Here you will find 6 potassium vacancies, each with its outward shift of the neighbours and maximum shift of a host atom as calculated in VASP at the PBE level.

| crystal | crystal structure | defect | mean outward shift of neighbours (Å) | max. shift of a host atom (Å) |
|---|---|---|---|---|
| KNiF3 | cubic perovskite | K vacancy, cell of 39 atoms | 0.06 | 0.065 |
| KScTeS | R3m | K vacancy, cell of 27 atoms | 0.01 | 0.116 |
| KCl | rock salt | K vacancy, cell of 31 atoms | 0.13 | 0.127 |
| K2Te | antifluorite | K vacancy, cell of 23 atoms | 0.11 | 0.139 |
| K2NiF4 | I4/mmm | K vacancy, cell of 27 atoms | 0.10 | 0.164 |
| K2HCl | R-3m | K vacancy, cell of 27 atoms | 0.26 | 0.372 |

In general, where the maximum shift of a host atom is larger, the outward shift of the neighbours is larger too, with some exceptions. The K vacancy in K2NiF4 does not fit this tendency. Its maximum shift of a host atom is larger than that of the K vacancy in KCl (0.164 Å against 0.127 Å), yet its outward shift of the neighbours is smaller (0.10 Å against 0.13 Å). The K vacancy in K2HCl has the largest outward shift of the neighbours in the table, at 0.26 Å, and the K vacancy in KScTeS the smallest, at 0.01 Å.